For each of 19 silicon-doped crystals, the table lists the change in volume per atom, distance to the site's neighbours and substitution energy. These are computed values, obtained with PET-OMAD-S as implemented in UPET.

| crystal | crystal structure | defect | change in volume (%) | mean distance to neighbours (Å) | substitution energy (eV) |
|---|---|---|---|---|---|
| Zr2NbMoC4 | C2/m | Si-doped, cell of 32 atoms | 3.4 | 2.514 | 1.709 |
| GaIn3O6 | R3 | Si-doped, cell of 40 atoms | -1.2 | 1.847 | -1.662 |
| GaAlP2 | P-4m2 | Si-doped, cell of 32 atoms | -0.7 | 2.282 | 0.353 |
| ZrTiAs2 | P-6m2 | Si-doped, cell of 32 atoms | -0.1 | 2.729 | 1.093 |
| Ta6GeSn | Pm-3 | Si-doped, cell of 32 atoms | -0.3 | 2.867 | -0.341 |
| InAlSb2 | R3m | Si-doped, cell of 28 atoms | -1.8 | 2.510 | 0.952 |
| TiAlCu2 | Heusler | Si-doped, cell of 32 atoms | -0.6 | 2.551 | 0.377 |
| Hf2Ti2CN3 | P4/mmm | Si-doped, cell of 32 atoms | 3.5 | 2.375 | 3.151 |
| In2AsP | P-4m2 | Si-doped, cell of 32 atoms | -0.1 | 2.548 | 1.341 |
| In6SbP5 | Cm | Si-doped, cell of 36 atoms | 0.4 | 2.545 | 1.324 |
| B4PN3 | Pmm2 | Si-doped, cell of 32 atoms | -0.1 | 1.915 | 1.522 |
| CaCuP | P6_3/mmc | Si-doped, cell of 24 atoms | 1.2 | 2.313 | 1.665 |
| PdPtGe | Pm | Si-doped, cell of 27 atoms | -0.4 | 2.562 | -0.666 |
| Al2Ga3SbAs4 | R3m | Si-doped, cell of 30 atoms | -0.3 | 2.416 | 0.846 |
| Ti2Pb2P3F3 | Pmmm | Si-doped, cell of 30 atoms | 0.3 | 2.573 | 1.247 |
| Ga2InN3 | I-4m2 | Si-doped, +2% biaxial strain in the (001) plane, cell of 30 atoms | -0.9 | 1.800 | -1.382 |
| AlAs | rock salt | Si-doped, cell of 32 atoms | -0.3 | 2.583 | 0.692 |
| GaInSbAs | R3m | Si-doped, cell of 28 atoms | 0.1 | 2.521 | 1.018 |
| HfC | rock salt | Si-doped, cell of 54 atoms | 1.9 | 2.471 | 2.786 |

No crystal in the table exceeds the substitution energy of Si-doped Hf2Ti2CN3, which is 3.151 eV, and none falls below that of Si-doped GaIn3O6, which is -1.662 eV. There is a tendency for the substitution energy to be higher when the change in volume per atom is larger. One exception is Si-doped Ta6GeSn. Its change in volume per atom is larger than that of Si-doped InAlSb2 (-0.3 % against -1.8 %), and still its substitution energy, at -0.341 eV, is lower than that of Si-doped InAlSb2, at 0.952 eV. We also find the tendency broken for Si-doped Ti2Pb2P3F3 relative to Si-doped B4PN3. Even though the change in volume per atom of Si-doped Ti2Pb2P3F3 is larger (0.3 %, against -0.1 % for Si-doped B4PN3), the computed substitution energy of Si-doped Ti2Pb2P3F3, 1.247 eV, is lower than the 1.522 eV obtained for Si-doped B4PN3. The 3 crystals that contain carbon have a mean substitution energy of 2.549 eV. For the others, the mean is 0.524 eV.

All defects considered here are neutral. Their energies refer to atoms exchanged with the pure elements.